## Mean nearest-neighbour distance, formation energy and density in a set of crystals that contain zinc

This table presents the mean nearest-neighbour distance, formation energy and density of 7 crystals that contain zinc. The values were computed with MACE-MPA-0 using MACE. Mean atomic masses are fixed by the chemical formula and therefore require no calculation.

```
crystal	structure	mean nearest-neighbour distance (Å)	formation energy (eV/atom)	mean atomic mass (u)	density (g/cm³)
ZnAl3In	P-1	2.7417	0.11	52	4.63
Ti2Zn	P6_3/mmc	2.6552	-0.12	54	5.51
ZnSnO2	R-3m	2.2946	-1.09	54	6.77
MgZn4O5	I-4m2	2.0002	-1.81	37	4.91
Mg2ZnCuO4	P4/mmm	2.1237	-1.93	30	5.13
Mg3ZnGe4O12	C2	1.8211	-2.16	31	4.52
Ca3ZnO4	P-43m	2.1482	-2.55	31	3.10
```

The extremes of the mean nearest-neighbour distance in this set are ZnAl3In, at 2.7417 Å, and Mg3ZnGe4O12, at 1.8211 Å, the former being the largest and the latter the smallest. A larger mean nearest-neighbour distance is usually accompanied by a higher formation energy in this table. Not every crystal fits. Ca3ZnO4 has a larger mean nearest-neighbour distance than MgZn4O5 (2.1482 Å against 2.0002 Å), but a lower formation energy (-2.55 eV/atom against -1.81 eV/atom).